**Gap between filled and empty levels and maximum atomic spin moment in a set of bismuth-doped crystals**

The gap between filled and empty levels and maximum atomic spin moment shown for the following 6 bismuth-doped crystals were obtained by calculation, with SCAN+rVV10 as the method and VASP 6.6.1 as the code. The structures used here come from an earlier relaxation with r2SCAN.

```
crystal,crystal structure,defect,gap between filled and empty levels (eV),max. spin moment of an atom (μB)
SnS2,I-42d,"Bi-doped, cell of 30 atoms",0.492,0.15
SiSn6O8,F-43m,"Bi-doped, cell of 60 atoms",0.000,0.02
Y2Si2O7,P2_1/m,"Bi-doped, cell of 44 atoms",0.919,0.23
TiZnO3,R3c,"Bi-doped, cell of 40 atoms",0.165,0.20
Ag2SO3,P2_1/c,"Bi-doped, cell of 48 atoms",0.111,0.15
ZnS,wurtzite,"Bi-doped, cell of 36 atoms",0.000,0.29
```

The gap between filled and empty levels does not follow the maximum atomic spin moment in any clear way across this set.